This table reports calculated formation energy and minimum direct gap for 17 crystals of space group R3m. All values come from PBE calculations performed in Quantum ESPRESSO.

| crystal | formation energy (eV/atom) | minimum direct gap (eV) |
|---|---|---|
| Ga3Sb2P5 | -0.1448 | 0.5 |
| HgPbS2 | -0.2470 | 0.4 |
| ZnPb3Te3Se | -0.3238 | 1.1 |
| V2MnCoAs2 | -0.4029 | 0.2 |
| AlGa2InP4 | -0.4058 | 0.9 |
| GaBPN | -0.4267 | 0.7 |
| Al2Ga3AsP4 | -0.4838 | 1.3 |
| Al5As4P | -0.5131 | 1.9 |
| Mg2ZnHgTe4 | -0.5729 | 0.6 |
| Zn4CdS5 | -0.7771 | 1.5 |
| Mg4CdSe5 | -1.1214 | 1.6 |
| ScAlN2 | -1.3861 | 3.2 |
| Ca2Zn5O7 | -1.7439 | 1.1 |
| CsRbICl | -1.8165 | 3.8 |
| ScZn3GaO6 | -1.8801 | 1.2 |
| MgHfZn3O6 | -2.1409 | 1.7 |
| ZrAlIn2BO6 | -2.1580 | 2.5 |

The data suggest an inverse tendency: where the formation energy is higher, the minimum direct gap is usually smaller. One departure from the trend concerns Al5As4P and Ca2Zn5O7. With -0.5131 eV/atom against -1.7439 eV/atom, Al5As4P has the higher formation energy, but its minimum direct gap (1.9 eV) is larger than that of Ca2Zn5O7 (1.1 eV). The minimum direct gap ranges from 0.2 eV for V2MnCoAs2 to 3.8 eV for CsRbICl. Calculations of this type leave open whether all of these crystals can be made. Several of them exist only on paper.